The table gives outward shift of the neighbours and maximum shift of a host atom for 17 germanium vacancies, calculated with PBE in CP2K 2026.2.

```
crystal     crystal structure                                                                 defect  mean outward shift of neighbours (Å)  max. shift of a host atom (Å)
Si7Ge8Sn                   Pm                             Ge vacancy (site 5 of 8), cell of 31 atoms                                -0.632                            2.2
Si2Ge3Sn                 P3m1                            Ge vacancy (next to 4 Si), cell of 23 atoms                                -0.625                            2.1
SiGe2                    C2/m                             Ge vacancy (site 3 of 4), cell of 35 atoms                                -0.598                            2.2
Si3Ge2SnC2               P3m1                             Ge vacancy (3-fold site), cell of 31 atoms                                -0.584                            0.6
Si2GeC                   P3m1                             Ge vacancy (site 3 of 3), cell of 35 atoms                                -0.538                            0.6
Ge7Sn                    Amm2                             Ge vacancy (site 2 of 5), cell of 31 atoms                                -0.461                            1.6
Si2GeSn                  Pmm2  Ge vacancy, −2.4% biaxial strain in the (001) plane, cell of 31 atoms                                -0.333                            0.5
SiGeO4                    I-4                                           Ge vacancy, cell of 29 atoms                                -0.328                            1.0
SiGe                     P2_1                             Ge vacancy (site 1 of 8), cell of 31 atoms                                -0.288                            0.4
Si4Ge6SnPb                 Pm                             Ge vacancy (site 6 of 6), cell of 23 atoms                                -0.286                            0.6
SiGe3                    P3m1                             Ge vacancy (site 5 of 6), cell of 31 atoms                                -0.284                            0.3
Si3Ge4Sn                 Pmm2                            Ge vacancy (next to 4 Si), cell of 31 atoms                                -0.164                            0.3
Si3Ge5                   P3m1                             Ge vacancy (site 2 of 5), cell of 31 atoms                                -0.122                            0.5
Ge2Sb2Te5                  Cm                             Ge vacancy (site 1 of 2), cell of 35 atoms                                -0.024                            0.4
Ge3C                     P3m1                             Ge vacancy (site 6 of 6), cell of 31 atoms                                -0.004                            2.1
GeTe                      R3m                                           Ge vacancy, cell of 31 atoms                                 0.006                            0.1
Ge4Te3S                    Pm                             Ge vacancy (site 3 of 4), cell of 31 atoms                                 0.018                            0.4
```

The smallest outward shift of the neighbours is that of the Ge vacancy in Si7Ge8Sn, -0.632 Å. The largest is that of the Ge vacancy in Ge4Te3S, 0.018 Å. A larger maximum shift of a host atom tends to go with a smaller outward shift of the neighbours, though not in every case. One exception: the Ge vacancy in Ge3C has a larger maximum shift of a host atom than the Ge vacancy in Si2GeSn, 2.1 Å against 0.5 Å, but a larger outward shift of the neighbours, -0.004 Å against -0.333 Å. Among the crystals, the 3 that contain tellurium average 0.000 Å in outward shift of the neighbours. The others average -0.375 Å.